The band gap and effective hole mass of crystals that contain antimony

This table gives calculated values of the band gap and effective hole mass for 7 crystals that contain antimony, with every calculation done in VASP 6.6.1 at the rev-vdW-DF2 level.

| crystal | structure | band gap (eV) | hole mass (mₑ) |
|---|---|---|---|
| ScSbTeSe2 | P2/m | 0.3 | 0.27 |
| BiSbTeSe2 | R3m | 0.3 | 0.15 |
| La2BeSb2Te | P-6m2 | 0.5 | 0.44 |
| In4Sb4SeS3 | Cm | 0.7 | 0.60 |
| TiSb2O6F2 | P-3m1 | 1.4 | 2.71 |
| SbSCl | Pnma | 1.5 | 0.67 |
| SbI3 | R-3 | 2.0 | 1.11 |

In most cases, the crystals with a larger effective hole mass are also the ones whose band gap is larger, so the two properties tend to rise together. TiSb2O6F2 does not follow this trend, however: its effective hole mass is larger than that of SbSCl (2.71 mₑ against 0.67 mₑ), yet its band gap, 1.4 eV, is smaller than the 1.5 eV of SbSCl. If the table is split into the 3 crystals that contain tellurium and the others, the mean band gap is 0.4 eV for the first group and 1.4 eV for the second.